# Calculated energy above the bulk, layer spacing, minimum direct gap and electron affinity for a set of sheets that contain bromine

Listed below are 9 sheets that contain bromine together with their energy above the bulk, layer spacing, minimum direct gap and electron affinity. These quantities were computed with rev-vdW-DF2, and the calculations were run in VASP 6.6.1.

```
crystal,energy above the bulk (J/m²),layer spacing (Å),minimum direct gap (eV),electron affinity (eV)
GaSBr,0.247,7.74,1.46,5.2
NbS2Br2,0.244,6.53,1.50,4.2
Al2InTlBr8,0.233,5.73,2.29,4.1
CdBr2,0.204,6.35,2.90,4.5
Cd3Br4Cl2,0.196,6.24,3.10,4.4
La2GeBr2,0.192,9.92,0.45,4.5
CdPbBr4,0.191,6.32,3.01,4.3
ZrPbBr6,0.171,6.29,2.64,4.4
WBr2O2,0.113,8.56,0.76,6.3
```

A larger layer spacing is, for the most part, accompanied by a larger electron affinity. One deviation concerns NbS2Br2 and Cd3Br4Cl2. The layer spacing is larger for NbS2Br2, at 6.53 Å against 6.24 Å, but the electron affinity of NbS2Br2, 4.2 eV, is smaller than that of Cd3Br4Cl2, 4.4 eV. The values of the electron affinity span the interval between 4.1 eV, found for Al2InTlBr8, and 6.3 eV, found for WBr2O2.